Here we compare 7 elemental crystals. For each one the table gives the density of states near the Fermi level, mean nearest-neighbour distance and density. The values come from optB88-vdW calculations in SIESTA.

\begin{tabular}{lrrrr}
\hline
crystal & structure & DOS within 0.2 eV of the Fermi level (states/eV per atom) & mean nearest-neighbour distance (Å) & density (g/cm³) \\
\hline
Sn & diamond & 0.09 & 2.8928 & 5.3 \\
Fe & bcc & 0.95 & 2.4468 & 8.2 \\
Ag & fcc & 0.26 & 2.9167 & 10.2 \\
Ru & bcc & 2.09 & 2.6526 & 11.7 \\
Ta & fcc & 1.23 & 2.9771 & 16.1 \\
Pt & bcc & 1.02 & 2.7468 & 20.3 \\
Pt & Cmcm & 1.89 & 2.7588 & 20.3 \\
\hline
\end{tabular}

As a rule, a higher density comes with a higher density of states near the Fermi level. The rule is a tendency, not a law. An exception is Pt (bcc) against Ru. Its density is higher (20.3 g/cm³ against 11.7 g/cm³), yet its density of states near the Fermi level is lower (1.02 states/eV per atom against 2.09 states/eV per atom).